Table: lattice parameter b and band gap for crystals of space group Cmmm

Below are calculated lattice parameter b and band gap for 6 crystals of space group Cmmm. The method throughout is PBE+U, and the code is Quantum ESPRESSO.

\begin{tabular}{lrr}
\hline
crystal & b (Å) & band gap (eV) \\
\hline
HfTiO4 & 6.759 & 2.31 \\
HfSiO4 & 6.580 & 1.89 \\
SnSiO4 & 6.505 & 1.84 \\
HfGeO4 & 6.713 & 1.54 \\
ZrSiO4 & 6.613 & 1.44 \\
ZrGeO4 & 6.749 & 1.33 \\
\hline
\end{tabular}

No crystal in the table has a band gap above that of HfTiO4 (2.31 eV) or below that of ZrGeO4 (1.33 eV). Do not look for a trend between the lattice parameter b and the band gap here, because the table does not show one.